# Calculated elastic constant C13, bulk modulus and lattice parameter a for crystals of space group P3m1

Using VASP and the LDA method, we computed the elastic constant C13, bulk modulus and lattice parameter a for 10 crystals of space group P3m1, and the table gathers them in one place. Only the mean atomic mass does not come from the calculations, since it is determined by the formula.

| crystal | C13 (GPa) | bulk modulus (GPa) | a (Å) | mean atomic mass (u) |
|---|---|---|---|---|
| Al2InSb3 | 29.4 | 52.6 | 4.412 | 89.01 |
| MgCdPI | 11.2 | 31.4 | 4.295 | 73.65 |
| Hg6TeSe3S2 | 42.2 | 56.9 | 4.282 | 136.01 |
| MgZn2Se3 | 40.4 | 63.4 | 4.006 | 65.33 |
| Zn3TeS2 | 42.2 | 71.0 | 3.918 | 64.64 |
| Ga3As2P | 37.8 | 79.2 | 3.916 | 65.00 |
| B6Sb5As | 41.0 | 114.9 | 3.632 | 62.38 |
| B6Sb5P | 42.2 | 117.1 | 3.607 | 58.72 |
| TiAsCl | 11.3 | 38.4 | 3.412 | 52.75 |
| ZnSiN2 | 101.1 | 198.2 | 3.023 | 30.37 |

As a rule of thumb, the elastic constant C13 follows the bulk modulus here. A crystal whose bulk modulus is higher mostly has an elastic constant C13 that is higher. Compare Ga3As2P and Hg6TeSe3S2: the bulk modulus is higher for Ga3As2P (79.2 GPa, against 56.9 GPa), while the elastic constant C13 is lower (37.8 GPa, against 42.2 GPa). Of all the crystals in the table, ZnSiN2 has the highest elastic constant C13, at 101.1 GPa, and MgCdPI has the lowest, at 11.2 GPa.